All entries are calculated values: the outward shift of the neighbours, maximum gap near the Fermi level, defect formation energy and maximum shift of a host atom of 11 point defects in crystals that contain tellurium, computed with rev-vdW-DF2 using VASP 6.6.1.

```
crystal     crystal structure                                                       defect  mean outward shift of neighbours (Å)  max. gap near the Fermi level (eV)  defect formation energy (eV)  max. shift of a host atom (Å)
MoTeSe                  P-6m2                          Mo-on-Se antisite, cell of 24 atoms                                 -0.09                               0.265                          5.05                            0.1
SnBiSbTe4                 R3m  Sb-on-Te antisite (next to 3 Sb and 3 Sn), cell of 28 atoms                                 -0.07                               0.259                          0.80                            0.1
Mo2TeSe2S                P3m1                                 Te vacancy, cell of 23 atoms                                 -0.08                               0.389                          1.92                            0.1
W2TeSe3                  C2/m                   Se vacancy (site 3 of 3), cell of 23 atoms                                 -0.10                               0.550                          3.32                            0.1
W4Te3Se5                   Pm                   Te vacancy (site 2 of 3), cell of 23 atoms                                 -0.12                               0.421                          2.62                            0.1
GeBiSbTe4                 R3m                          Te-on-Bi antisite, cell of 28 atoms                                  0.00                               0.224                          1.09                            0.1
BiSbTe2S                   Cm                   Sb vacancy (6-fold site), cell of 29 atoms                                 -0.07                               0.532                          2.00                            0.2
Ge2Sb2Te5               P-3m1                                 Sb vacancy, cell of 35 atoms                                 -0.04                               0.482                          1.17                            0.3
ScGe2SbTe5               P3m1            Sc-on-Ge antisite (site 2 of 2), cell of 36 atoms                                 -0.05                               0.457                         -1.92                            0.3
MgSnTeS                   R3m                                 Te vacancy, cell of 27 atoms                                 -0.09                               0.291                          1.53                            0.4
Ge2SbAsTe5               P3m1                   Ge vacancy (site 2 of 2), cell of 35 atoms                                 -0.05                               0.358                          0.41                            0.4
```

Defect formation energy and outward shift of the neighbours are negatively correlated in this set: crystals whose defect formation energy is higher mostly have a smaller outward shift of the neighbours. The trend does not hold for the Te-on-Bi antisite in GeBiSbTe4 and the Sc-on-Ge antisite in ScGe2SbTe5. Although the defect formation energy of the Te-on-Bi antisite in GeBiSbTe4, 1.09 eV, is higher than that of the Sc-on-Ge antisite in ScGe2SbTe5, -1.92 eV, the outward shift of the neighbours of the Te-on-Bi antisite in GeBiSbTe4 (0.00 Å) is larger than that of the Sc-on-Ge antisite in ScGe2SbTe5 (-0.05 Å). The comparison of the Mo-on-Se antisite in MoTeSe with the Te vacancy in W4Te3Se5 also departs from the trend. Although the defect formation energy of the Mo-on-Se antisite in MoTeSe is higher (5.05 eV compared with 2.62 eV), its outward shift of the neighbours of -0.09 Å is larger than the -0.12 Å found for the Te vacancy in W4Te3Se5. The Te-on-Bi antisite in GeBiSbTe4 and the Te vacancy in W4Te3Se5 mark the two ends of the outward shift of the neighbours range, at 0.00 Å and -0.12 Å respectively. The mean outward shift of the neighbours is -0.04 Å for the 4 crystals that contain germanium and -0.09 Å for all other crystals in the table. The pure elements serve as the reference for the exchanged atoms, and all defects are neutral.